A computational survey of band gaps in crystals of space group Pm

We report the band gaps of 8 crystals of space group Pm, calculated at the HSE06 level with VASP. The geometries used here were obtained from earlier relaxations with PBEsol. The mean atomic mass listed in the table is obtained from the composition alone and not from the calculations.

\begin{tabular}{lrr}
\hline
crystal & band gap (eV) & mean atomic mass (u) \\
\hline
Al3Ga2B3N8 & 4.923 & 23 \\
Al6AsP5 & 2.088 & 33 \\
HfSiGeSnO8 & 3.846 & 44 \\
ScAlIn2N4 & 2.069 & 45 \\
Ga3BSb2N2 & 0.000 & 61 \\
La4HN3F2 & 2.317 & 64 \\
Zn2Cd2TeS3 & 1.735 & 72 \\
Pt4Te2Se3S3 & 0.000 & 114 \\
\hline
\end{tabular}

Averaged over the 3 crystals that contain aluminium, the band gap is 3.027 eV. For the other crystals the mean is 1.580 eV. The mean atomic mass and the band gap broadly move in opposite directions: where the former is higher, the latter is usually smaller. Comparing La4HN3F2 with ScAlIn2N4 illustrates a departure from the trend. With a mean atomic mass of 64 u against 45 u, La4HN3F2 might be expected to follow the pattern, yet its band gap of 2.317 eV is larger than the 2.069 eV found for ScAlIn2N4.